## A data brief on point defects in crystals that contain oxygen: gap between filled and empty levels and change in volume per atom

The gap between filled and empty levels and change in volume per atom shown for the following 10 point defects in crystals that contain oxygen were obtained by calculation, with r2SCAN+rVV10 as the method and the unnamed code as the code.

```
crystal   crystal structure                      defect  gap between filled and empty levels (eV)  change in volume (%)
PbO2                 rutile                     12.5% C                                     0.000                  4.60
Sc2Ge2O7               C2/m   P-doped, cell of 33 atoms                                     1.237                  3.65
GeO2               P4_12_12  Sn-doped, cell of 24 atoms                                     3.725                  2.99
Ba3SnO                Pm-3m   N-doped, cell of 40 atoms                                     0.000                  0.69
TiO2               I4_1/amd                     12.5% H                                     0.000                  0.34
Al2O3                  R-3c  Co-doped, cell of 70 atoms                                     2.825                  0.01
Ca2Ga2O5               Ima2  Al-doped, cell of 36 atoms                                     3.220                 -1.05
MgVO3                  Cmcm  Bi-doped, cell of 40 atoms                                     0.718                 -1.07
Bi2SeO2              I4/mmm  Co-doped, cell of 25 atoms                                     0.702                 -1.21
Ta2O5                  Pmmn                      25% Cr                                     0.981                 -3.76
```

No clear trend links the change in volume per atom to the gap between filled and empty levels in the data shown.